A comparison of effective electron mass and Young's modulus among crystals that contain zinc

Here we give the effective electron mass and Young's modulus for 19 crystals that contain zinc. These are calculated values, obtained with PBE in VASP 6.6.1.

```json
[
  {"crystal": "CsRbCaZnBr6", "structure": "F-43m", "electron mass (mₑ)": 0.318, "Young's modulus (GPa)": 27},
  {"crystal": "ZnHgSiTe4", "structure": "I-4", "electron mass (mₑ)": 0.123, "Young's modulus (GPa)": 35},
  {"crystal": "Mg3Zn2CdTe6", "structure": "P3m1", "electron mass (mₑ)": 0.110, "Young's modulus (GPa)": 39},
  {"crystal": "ZnHgSiSe4", "structure": "I-4", "electron mass (mₑ)": 0.150, "Young's modulus (GPa)": 43},
  {"crystal": "RbScZnN2", "structure": "P-4m2", "electron mass (mₑ)": 0.282, "Young's modulus (GPa)": 49},
  {"crystal": "MgZnCd2S4", "structure": "I-4", "electron mass (mₑ)": 0.179, "Young's modulus (GPa)": 56},
  {"crystal": "Zn2CdHgS4", "structure": "Cm", "electron mass (mₑ)": 0.109, "Young's modulus (GPa)": 59},
  {"crystal": "MgZn2HgS4", "structure": "P3m1", "electron mass (mₑ)": 0.150, "Young's modulus (GPa)": 60},
  {"crystal": "Zn2TeSe", "structure": "P3m1", "electron mass (mₑ)": 0.080, "Young's modulus (GPa)": 60},
  {"crystal": "Zn4Te2SeS", "structure": "Pmm2", "electron mass (mₑ)": 0.095, "Young's modulus (GPa)": 65},
  {"crystal": "Zn4CdS5", "structure": "I-4m2", "electron mass (mₑ)": 0.160, "Young's modulus (GPa)": 75},
  {"crystal": "KZnF3", "structure": "cubic perovskite", "electron mass (mₑ)": 0.434, "Young's modulus (GPa)": 85},
  {"crystal": "MgZnCdO3", "structure": "Imm2", "electron mass (mₑ)": 0.180, "Young's modulus (GPa)": 89},
  {"crystal": "Mg3Zn2CdO6", "structure": "P3m1", "electron mass (mₑ)": 0.287, "Young's modulus (GPa)": 100},
  {"crystal": "Zn3BeS4", "structure": "P-43m", "electron mass (mₑ)": 0.220, "Young's modulus (GPa)": 100},
  {"crystal": "ZnBe3Se3S", "structure": "R3m", "electron mass (mₑ)": 0.419, "Young's modulus (GPa)": 114},
  {"crystal": "ZnSiO3", "structure": "C2/m", "electron mass (mₑ)": 0.314, "Young's modulus (GPa)": 160},
  {"crystal": "Ta2Zn2O7", "structure": "Fd-3m", "electron mass (mₑ)": 0.284, "Young's modulus (GPa)": 187},
  {"crystal": "LiZnN", "structure": "half-Heusler", "electron mass (mₑ)": 0.082, "Young's modulus (GPa)": 202}
]
```

The Young's modulus and the effective electron mass appear to vary independently here. For the other crystals the mean effective electron mass is 0.238 mₑ, whereas the 4 crystals that contain tellurium average 0.102 mₑ.